### Table of minimum direct gap and electron affinity for films that contain germanium

For 7 films that contain germanium we calculated the minimum direct gap and electron affinity with PBEsol+D3(BJ), using VASP, and the results are collected in the following table. The geometries were not relaxed in this step, but earlier with PBEsol.

| crystal | crystal structure | film | minimum direct gap (eV) | electron affinity (eV) |
|---|---|---|---|---|
| Ge2Sn(10-11) | P-3m1 | 6.9 Å, H-capped | 0.3 | 4.2 |
| SiGe2Pb(11-20) | R3m | 4.2 Å | 0.6 | 4.4 |
| GeSn(11-20) | P3m1 | 8.6 Å, H-capped | 0.7 | 3.9 |
| SiGe3Sn2(010) | Cm | 8.4 Å, H-capped | 1.1 | 3.6 |
| MgGeN2(100) | Pna2_1 | 13.7 Å | 1.5 | 3.4 |
| GeS2(110) | I-42d | 13.8 Å | 2.0 | 4.6 |
| Si2GeN4(001) | P2_1/m | 13.6 Å | 3.2 | 4.2 |

Si2GeN4(001) has the largest minimum direct gap here, 3.2 eV, while Ge2Sn(10-11) has the smallest minimum direct gap, 0.3 eV. The minimum direct gap does not follow the electron affinity in any obvious direction for this set.